Computed formation energy and lattice parameter a of selected crystals of space group P-62m that contain palladium

The table below gives the formation energy and lattice parameter a of 8 crystals of space group P-62m that contain palladium. All values were calculated with SevenNet-0 in SevenNet.

\begin{tabular}{lrr}
\hline
crystal & formation energy (eV/atom) & a (Å) \\
\hline
NiPdAs & -0.2033 & 6.9790 \\
MnPdAs & -0.2572 & 6.6924 \\
NiPdGe & -0.3454 & 7.0387 \\
CeCdPd & -0.5921 & 7.6740 \\
NdCdPd & -0.6761 & 7.7600 \\
SmCdPd & -0.6882 & 7.7693 \\
LaCdPd & -0.6995 & 7.7839 \\
YCdPd & -0.7071 & 7.7679 \\
\hline
\end{tabular}

If one sorts the crystals by formation energy, the lattice parameter a mostly moves the other way: a higher formation energy tends to come with a smaller lattice parameter a. Compare NiPdAs with MnPdAs. The formation energy of NiPdAs is higher (-0.2033 eV/atom against -0.2572 eV/atom), while its lattice parameter a is larger (6.9790 Å against 6.6924 Å), contrary to the tendency.